**Computed values of volume per atom and formation energy for crystals that contain gallium**

For 10 crystals that contain gallium, the volume per atom and formation energy were calculated with SevenNet-l3i5, using SevenNet, and the results are collected in the following table. Unlike the other columns, the mean atomic mass is obtained from the formula alone and was not calculated.

| crystal | structure | volume per atom (Å³) | formation energy (eV/atom) | mean atomic mass (u) |
|---|---|---|---|---|
| GaSbTe3 | Immm | 30.3 | -0.100 | 114.86 |
| GaInSbAs | R3m | 30.1 | -0.149 | 95.31 |
| Al3Ga2Sb5 | C2 | 30.0 | -0.158 | 82.92 |
| Ga2CuAgSe4 | I-4 | 24.2 | -0.458 | 78.34 |
| GaNiCuAg | F-43m | 13.7 | -0.054 | 74.96 |
| AlGaIn2P4 | Cm | 23.5 | -0.378 | 56.28 |
| AlGa3Pb2O8 | P1 | 15.5 | -1.875 | 55.61 |
| ZnGa2PbO6 | P-6m2 | 12.4 | -1.075 | 50.80 |
| YAl6GaO12 | P1 | 10.7 | -2.858 | 25.63 |
| GaNO4 | P3_221 | 10.7 | -0.526 | 24.62 |

Crystals with a larger volume per atom are generally found to have a higher mean atomic mass as well, although the trend is not followed in every case. An exception to this is found in AlGaIn2P4 and GaNiCuAg. The volume per atom of AlGaIn2P4 is larger (23.5 Å³ against 13.7 Å³), yet its mean atomic mass is lower, at 56.28 u compared with 74.96 u. Averaged over the 3 crystals that contain antimony, the volume per atom comes to 30.1 Å³, against 15.8 Å³ for the crystals that do not.